# Density, volume per atom and formation energy of crystals that contain bismuth from calculation

The table lists 7 crystals that contain bismuth with their density, volume per atom and formation energy, calculated with PBE in the unnamed code. The formula alone fixes the mean atomic mass, so this column is not a calculated result.

```
crystal	density (g/cm³)	volume per atom (Å³)	mean atomic mass (u)	formation energy (eV/atom)
Mg4Bi2O9 (P-3c1)	6.12	11.931	44	-1.83
BaNaSnBiO6 (F-43m)	6.58	14.735	58	-1.56
Ba2Cd2BiAsF2 (P2_1/m)	6.60	25.815	103	-1.80
ScPb2BiO6 (Amm2)	8.36	15.175	76	-1.55
InBi (NiAs type)	8.43	31.873	162	0.08
AgBiO2 (C2/c)	8.80	16.448	87	-0.68
PtBi2 (Pa-3)	12.77	26.572	204	-0.23
```

A higher density tends to go with a higher formation energy in this table. For Ba2Cd2BiAsF2 and BaNaSnBiO6, the density is 6.60 g/cm³ and 6.58 g/cm³, and the formation energy is -1.80 eV/atom and -1.56 eV/atom. Here the crystal with the higher density has the lower formation energy, against the tendency. Of all entries, InBi has the highest formation energy (0.08 eV/atom) and Mg4Bi2O9 has the lowest (-1.83 eV/atom).